### Table of minimum direct gap and effective electron mass for crystals that contain lanthanum

The table below lists minimum direct gap and effective electron mass for 12 crystals that contain lanthanum, calculated with PBE in CP2K 2026.2.

```
crystal	structure	minimum direct gap (eV)	electron mass (mₑ)
LaLuF6	P2/m	6.90	0.557
La2YAlO6	P3m1	2.98	0.593
La3ScO6	Cm	3.22	0.664
LaLuSc2O6	R32	3.78	0.680
LaNbO4	Cmmm	2.31	0.733
NaLaTi2O6	Amm2	2.44	0.845
La2Si3N4O3	P-42_1m	3.40	0.873
La2SnPbO6	R-3	2.94	1.052
LaY2ScO6	Cm	3.43	1.212
LaScTa2O8	C2	3.74	1.354
LaScSi2O7	C2	4.77	2.041
LaLuTa2O8	P2	4.22	2.301
```

No clear link between effective electron mass and minimum direct gap appears in these data.